# Calculated electron affinity, ionisation energy and band gap of films with (100) faces

Listed: 11 films with (100) faces, with their electron affinity, ionisation energy and band gap from HSE06@PBE calculations in GPAW. The geometries used here come from a relaxation with PBE.

```
crystal	crystal structure	film	electron affinity (eV)	ionisation energy (eV)	band gap (eV)
KMgSb(100)	P4/nmm	9.7 Å	2.38	3.89	1.5
Li3Be5Ag2As5(100)	–	9 Å, Ag at the surface	3.79	4.83	1.0
Ga2AsP(100)	Pmn2_1	7.9 Å	3.53	5.73	2.2
AlIn2AsP2(100)	Imm2	8.3 Å	3.64	5.75	2.1
GaInN2(100)	Pmn2_1	8.5 Å	4.58	6.24	1.7
HfO2(100)	P4_2/nmc	16.2 Å	1.39	6.86	5.5
LiSiNO(100)	Pca2_1	10.5 Å	1.97	7.00	5.0
HfSnO4(100)	P-42_1m	4.8 Å	5.15	9.04	3.9
SiO2(100)	rutile	8.5 Å	3.50	10.04	6.5
TeO3(100)	Pnma	13.2 Å	8.67	10.34	1.7
KAlF4(100)	I-4m2	7.3 Å	2.35	10.93	8.6
```

In most cases, the crystal with the higher ionisation energy also has the larger band gap. An exception: the ionisation energy of TeO3(100) is higher than that of HfO2(100) (10.34 eV against 6.86 eV), but its band gap is smaller (1.7 eV against 5.5 eV). The 3 crystals that contain arsenic have a mean band gap of 1.8 eV, the others one of 4.3 eV.